Calculations with r2SCAN in VASP were carried out for 11 crystals that contain niobium. The table gives the resulting volume per atom and density. The mean atomic mass is not a product of the calculations. It is fixed by the chemical formula.

<table>
<tr><th>crystal</th><th>structure</th><th>volume per atom (Å³)</th><th>density (g/cm³)</th><th>mean atomic mass (u)</th></tr>
<tr><td>NbSi6C7</td><td>R3m</td><td>10.883</td><td>3.765</td><td>24.68</td></tr>
<tr><td>NbSiO4</td><td>I4_1md</td><td>9.736</td><td>5.259</td><td>30.83</td></tr>
<tr><td>KNbO3</td><td>P4mm</td><td>12.976</td><td>4.607</td><td>36.00</td></tr>
<tr><td>Nb2VN3</td><td>Cm</td><td>9.995</td><td>7.719</td><td>46.46</td></tr>
<tr><td>NbGaC2</td><td>P6_3mc</td><td>13.540</td><td>5.723</td><td>46.66</td></tr>
<tr><td>AgNbO3</td><td>P4/mbm</td><td>12.148</td><td>6.801</td><td>49.75</td></tr>
<tr><td>ZrNb3C2N2</td><td>P-3m1</td><td>11.278</td><td>7.766</td><td>52.75</td></tr>
<tr><td>Lu2ScNbO7</td><td>Cm</td><td>15.302</td><td>5.917</td><td>54.53</td></tr>
<tr><td>TaNbS5</td><td>Pm</td><td>24.618</td><td>4.184</td><td>62.02</td></tr>
<tr><td>Nb5Ge3</td><td>I4/mcm</td><td>16.774</td><td>8.444</td><td>85.30</td></tr>
<tr><td>TaNb3As4</td><td>Cm</td><td>17.538</td><td>8.987</td><td>94.92</td></tr>
</table>

TaNbS5 shows the largest volume per atom, 24.618 Å³, whereas NbSiO4 shows the smallest, 9.736 Å³. On the whole, the volume per atom is larger where the mean atomic mass is higher, though the tendency is not strict. Comparing ZrNb3C2N2 with KNbO3 gives a counterexample. The mean atomic mass is higher for ZrNb3C2N2 (52.75 u against 36.00 u), while the volume per atom is smaller (11.278 Å³ against 12.976 Å³).